## The maximum atomic spin moments of crystals of space group P-6m2

Calculations with r2SCAN+rVV10 in the unnamed code yield the maximum atomic spin moments of the 6 crystals of space group P-6m2 in the table. Before these calculations, the structures were relaxed with PBE+D3(BJ). Unlike the other columns, the mean atomic mass is fixed by the formula alone. Whether every one of these crystals can be made is not settled by such calculations. Some exist only on paper.

```
crystal   max. spin moment of an atom (μB)  mean atomic mass (u)
VMnSe2S2                             2.623                  54.7
VFeSe2S2                             1.945                  54.8
VCoSe2S2                             0.952                  55.3
VGaSe2S2                             1.123                  57.1
VReMo2S8                             0.801                  57.1
VWS4                                 0.839                  60.5
```

At the extremes of maximum atomic spin moment stand VMnSe2S2 with 2.623 μB and VReMo2S8 with 0.801 μB. A larger maximum atomic spin moment mostly goes with a lower mean atomic mass. A counterexample is VGaSe2S2, whose maximum atomic spin moment of 1.123 μB is larger than the 0.952 μB of VCoSe2S2, while its mean atomic mass, 57.1 u, is higher than the 55.3 u found for VCoSe2S2.